What follows is a table of 10 point defects in crystals that contain germanium together with their distance to the site's neighbours and change in volume per atom, each value calculated with r2SCAN in the unnamed code.

| crystal | crystal structure | defect | mean distance to neighbours (Å) | change in volume (%) |
|---|---|---|---|---|
| GeO2 | rutile | Cu-doped, cell of 24 atoms | 1.912 | 0.765 |
| Si2Ge3Sn | Cm | 16.7% P | 2.421 | -1.215 |
| Ga13Ge2 | R-3m | N-doped, cell of 30 atoms | 1.759 | -0.840 |
| NiPdGe | P4/nmm | Sn-doped, cell of 24 atoms | 2.614 | 2.255 |
| Si7Ge4C | Cm | 12.5% Ga | 2.364 | -0.212 |
| GeSn | wurtzite | Mn-doped, cell of 36 atoms | 2.510 | -1.600 |
| Ge2SnPb | Pmm2 | 25% In | 2.756 | -0.740 |
| Si3GeO8 | P2/m | Ga-doped, cell of 48 atoms | 1.920 | 1.717 |
| Ge | P6_3/mmc | 12.5% Li | 2.763 | 3.977 |
| GeSn4 | C2/m | As-doped, cell of 30 atoms | 2.723 | -0.541 |

The values for distance to the site's neighbours and change in volume per atom appear unrelated in this table.